For 6 crystals that contain cadmium, the Debye temperature, band gap and Poisson's ratio were calculated with PBEsol using GPAW, and the results are collected in the following table.

```
crystal     structure  elastic Debye temperature (K)  band gap (eV)  Poisson's ratio
SrCd        CsCl type                            185          0.000             0.26
CdSiSb2         I-42d                            230          0.199             0.29
CdSnAs2         P-4m2                            216          0.000             0.33
Cd4Te3S          Pmm2                            172          0.463             0.35
Cd4TeSeS2        Pmm2                            190          0.392             0.37
Cd3HgSe2S2       Pmm2                            185          0.266             0.37
```

In most cases, a crystal with a higher Poisson's ratio also has a larger band gap. Compared with Cd4Te3S, Cd3HgSe2S2 has the higher Poisson's ratio (0.37 against 0.35). Even so, its band gap is smaller: 0.266 eV against 0.463 eV. Taken on their own, the 3 crystals that contain sulfur give a mean band gap of 0.374 eV, against 0.066 eV for the rest.